This table contains calculated values of the minimum direct gap, effective electron mass and effective hole mass for 6 crystals of space group P-6m2. The calculations were made with r2SCAN in the unnamed plane-wave code. Prior to these calculations, the structures had been relaxed with PBE+D3(BJ).

```
crystal,minimum direct gap (eV),electron mass (mₑ),hole mass (mₑ)
In2SeS,0.909,0.139,0.253
AlB3P4,0.771,0.314,0.560
AlB3As4,0.676,0.317,0.500
Al2SeS,2.707,0.505,0.544
WSeS,1.643,0.557,0.765
YPbPI2,1.005,1.050,1.023
```

- An effective electron mass of 1.050 mₑ is calculated for YPbPI2, the largest value in the table. The smallest, 0.139 mₑ, belongs to In2SeS.
- The effective hole mass mostly increases along with the effective electron mass.
- AlB3As4 does not follow this tendency. Compared with AlB3P4, it has the larger effective electron mass (0.317 mₑ against 0.314 mₑ), but the smaller effective hole mass (0.500 mₑ against 0.560 mₑ).